## Crystals of three elements: volume per atom, band gap and density

What follows are the calculated volume per atom, band gap and density of 8 crystals of three elements. The method was WC, and the program was GPAW. With WC, calculated band gaps are usually smaller than those found in measurements.

| crystal | structure | volume per atom (Å³) | band gap (eV) | density (g/cm³) |
|---|---|---|---|---|
| Mg3CdS4 | P3m1 | 23.09 | 2.18 | 2.8 |
| LaH2F | P6/mmm | 17.17 | 2.40 | 3.9 |
| Ga4AsP3 | P-43m | 21.17 | 1.18 | 4.4 |
| KMgBi | P4/nmm | 33.06 | 0.53 | 4.6 |
| Cd6SeS5 | P3m1 | 25.17 | 0.65 | 5.0 |
| TiMoSi | half-Heusler | 17.27 | 0.00 | 5.5 |
| GaB3Sb4 | P-43m | 20.22 | 0.00 | 6.0 |
| CdPbSe2 | Pmn2_1 | 26.24 | 0.56 | 7.6 |

There is a clear tendency here. The band gap is usually smaller when the density is higher. Compare CdPbSe2 with TiMoSi. The density is 7.6 g/cm³ for CdPbSe2 and 5.5 g/cm³ for TiMoSi. The band gap is 0.56 eV for CdPbSe2 and 0.00 eV for TiMoSi. So CdPbSe2 has the higher density but the larger band gap.